## The maximum shift of a host atom and defect formation energy of point defects in crystals that contain silver as calculated

Calculations with PET-OMat-S in UPET 0.3.1 supply the maximum shift of a host atom and defect formation energy of 10 point defects in crystals that contain silver, and the table collects the results.

| crystal | crystal structure | defect | max. shift of a host atom (Å) | defect formation energy (eV) |
|---|---|---|---|---|
| Cu2AgPd | P4/mmm | Cu-on-Ag antisite, cell of 32 atoms | 0.068 | −0.091 |
| CuAgPO4 | P2_1/c | Ag vacancy, cell of 27 atoms | 0.270 | 0.676 |
| CaHfAg2Sb4 | P4mm | Ca interstitial, cell of 33 atoms | 2.141 | 0.797 |
| AgBiP2Se6 | – | Bi-on-Se antisite (3-fold site), sheet, cell of 30 atoms | 0.274 | 1.094 |
| AgBr | rock salt | Cu interstitial, cell of 33 atoms | 0.232 | 1.112 |
| Zr2Ag | I4/mmm | Ag vacancy, cell of 26 atoms | 0.043 | 1.366 |
| AlAgSe2 | I-42d | Se interstitial, cell of 33 atoms | 1.442 | 1.623 |
| InAgSe2 | I-42d | Ag-on-In antisite, cell of 32 atoms | 0.109 | 1.995 |
| Ti6AgAu | Fm-3m | Ag vacancy, cell of 31 atoms | 0.029 | 2.106 |
| Cs2InAgBr6 | Fm-3m | In vacancy, cell of 39 atoms | 0.317 | 3.600 |

The two ends of the table in defect formation energy are the In vacancy in Cs2InAgBr6, with 3.600 eV, and the Cu-on-Ag antisite in Cu2AgPd, with −0.091 eV, the former having the highest defect formation energy and the latter the lowest defect formation energy. For this set of crystals, the maximum shift of a host atom and the defect formation energy vary largely independently of one another.